These are my PET-OMat-S+D3(BJ) results from UPET for 12 crystals that contain scandium, listing the Young's modulus and transverse speed of sound of each.

```json
[
  {"crystal": "Sc3Al2N5 (Immm)", "Young's modulus (GPa)": 387.36, "transverse speed of sound (km/s)": 6.1},
  {"crystal": "ScAl2Ga2N5 (P1)", "Young's modulus (GPa)": 370.90, "transverse speed of sound (km/s)": 5.3},
  {"crystal": "Sc2AlInN4 (R-3m)", "Young's modulus (GPa)": 301.41, "transverse speed of sound (km/s)": 4.7},
  {"crystal": "Sc2InN3 (I4/mmm)", "Young's modulus (GPa)": 309.99, "transverse speed of sound (km/s)": 4.7},
  {"crystal": "Sc2Ga3InN6 (P3m1)", "Young's modulus (GPa)": 296.87, "transverse speed of sound (km/s)": 4.3},
  {"crystal": "Y2ScInN4 (Cccm)", "Young's modulus (GPa)": 271.70, "transverse speed of sound (km/s)": 4.2},
  {"crystal": "YScInN3 (Cmmm)", "Young's modulus (GPa)": 273.71, "transverse speed of sound (km/s)": 4.2},
  {"crystal": "ScInN2 (Pmmn)", "Young's modulus (GPa)": 274.42, "transverse speed of sound (km/s)": 4.1},
  {"crystal": "ScAlInN3 (Cm)", "Young's modulus (GPa)": 166.83, "transverse speed of sound (km/s)": 3.6},
  {"crystal": "LaScO3 (P-6m2)", "Young's modulus (GPa)": 96.31, "transverse speed of sound (km/s)": 2.9},
  {"crystal": "CaYScTe2Se2 (P2/m)", "Young's modulus (GPa)": 67.85, "transverse speed of sound (km/s)": 2.4},
  {"crystal": "LaScSe3 (Pnma)", "Young's modulus (GPa)": 77.83, "transverse speed of sound (km/s)": 2.3}
]
```

- The Young's modulus ranges from 67.85 GPa for CaYScTe2Se2 up to 387.36 GPa for Sc3Al2N5.
- Crystals with a higher Young's modulus mostly have a higher transverse speed of sound as well, though not in every case.
- I'd point to ScInN2 and Y2ScInN4 as one exception. The Young's modulus is 274.42 GPa for ScInN2 and 271.70 GPa for Y2ScInN4, while the transverse speed of sound is 4.1 km/s for ScInN2 and 4.2 km/s for Y2ScInN4, so the transverse speed of sound of ScInN2 is lower despite its higher Young's modulus.
- The 9 crystals that contain nitrogen have a mean Young's modulus of 294.80 GPa, the others one of 80.66 GPa.